Calculated values, PBEsol in Quantum ESPRESSO 7.5: densities of states near the Fermi level for 8 crystals that contain hydrogen, one row per crystal. The structures are not relaxed at this level. I took them from a PBE relaxation done beforehand. I took the mean atomic mass from the formula, not from the calculations.

```
crystal        mean atomic mass (u)  DOS within 0.2 eV of the Fermi level (states/eV per atom)
Ti4H5 (P-42m)                  21.8                                                      0.577
ZrCoH3 (Cmcm)                  30.6                                                      0.445
TiCrH (Amm2)                   33.6                                                      0.806
V4HCl (P-1)                    40.0                                                      0.726
Zr4H5 (P-42m)                  41.1                                                      0.483
YAuH2O4 (Pm)                   44.0                                                      0.332
Ni4HCl (P2/m)                  45.2                                                      1.240
InAuH2O4 (Pm)                  47.2                                                      0.298
```

The density of states near the Fermi level runs from 0.298 states/eV per atom for InAuH2O4 up to 1.240 states/eV per atom for Ni4HCl. There is no clear trend linking the mean atomic mass to the density of states near the Fermi level across these rows.